**Computed work function, density of states near the Fermi level and maximum atomic spin moment of selected films with (110) faces**

VASP calculations at the PBEsol level gave the work function, density of states near the Fermi level and maximum atomic spin moment of 14 films with (110) faces shown in the table.

| crystal | crystal structure | film | work function (eV) | DOS within 0.2 eV of the Fermi level (states/eV per atom) | max. spin moment of an atom (μB) |
|---|---|---|---|---|---|
| Ni2Pt(110) | I4/mmm | 5.6 Å | 5.323 | 1.720 | 0.78 |
| Ni2AgAu(110) | – | 8 Å, Au at the surface | 5.253 | 1.416 | 0.46 |
| FeNi5(110) | Pmmm | 8.0 Å | 5.157 | 1.248 | 2.86 |
| CoNiPd2(110) | Pmm2 | 4.3 Å | 5.139 | 1.262 | 2.00 |
| FeNi2(110) | I4/mmm | 5.2 Å | 4.873 | 1.213 | 2.97 |
| AlFe3Co2(110) | P4/mmm | 7.9 Å | 4.848 | 0.961 | 2.87 |
| Co2Ni(110) | I4/mmm | 3.4 Å | 4.825 | 1.385 | 1.78 |
| NiAg(110) | CsCl type | 12.7 Å | 4.817 | 1.356 | 0.48 |
| Fe5Ni4Pt(110) | P4/mmm | 3.6 Å | 4.807 | 1.063 | 2.95 |
| MnAlNi2(110) | Heusler | 6.1 Å | 4.806 | 0.627 | 3.56 |
| HfGaCo2(110) | – | 9 Å, Ga at the surface | 4.640 | 0.761 | 0.73 |
| CoAg2Sn(110) | F-43m | 9.0 Å | 4.566 | 1.032 | 1.12 |
| Ti2Co(110) | I4/mmm | 10.4 Å | 4.042 | 1.156 | 0.05 |
| La2Co3(110) | Cmce | 6.4 Å | 3.094 | 1.104 | 1.25 |

For most crystals in the table, a larger work function corresponds to a higher density of states near the Fermi level. The trend is broken by AlFe3Co2(110) and Ti2Co(110). With 4.848 eV, AlFe3Co2(110) has a larger work function than Ti2Co(110) with 4.042 eV, but the density of states near the Fermi level of AlFe3Co2(110) (0.961 states/eV per atom) is lower than that of Ti2Co(110) (1.156 states/eV per atom).

MnAlNi2(110) and La2Co3(110) form another exception. Although MnAlNi2(110) has a larger work function than La2Co3(110) (4.806 eV and 3.094 eV), the density of states near the Fermi level of MnAlNi2(110) (0.627 states/eV per atom) is lower than that of La2Co3(110) (1.104 states/eV per atom). Although FeNi2(110) and MnAlNi2(110) are close in work function, at 4.873 eV and 4.806 eV, their density of states near the Fermi level values of 1.213 states/eV per atom and 0.627 states/eV per atom are clearly different.